Lattice parameter c and lattice parameter b across crystals of space group Pmmm that contain copper

I calculated the lattice parameter c and lattice parameter b for 6 crystals of space group Pmmm that contain copper with WC, using GPAW, and put the results in the table below.

```
crystal	c (Å)	b (Å)
TaCuAgPt	4.77	4.65
Nb2AlCu	5.49	4.00
InCuAgPt	4.12	3.93
AlCuAgPt	4.11	3.86
Cu3Ru	5.25	3.71
Cu3Pt	5.26	3.54
```

I don't see any clear relation between the lattice parameter c and the lattice parameter b in this table. The 3 crystals that contain silver have a mean lattice parameter c of 4.33 Å. The rest come to 5.33 Å. The lattice parameter c ranges from 4.11 Å for AlCuAgPt up to 5.49 Å for Nb2AlCu.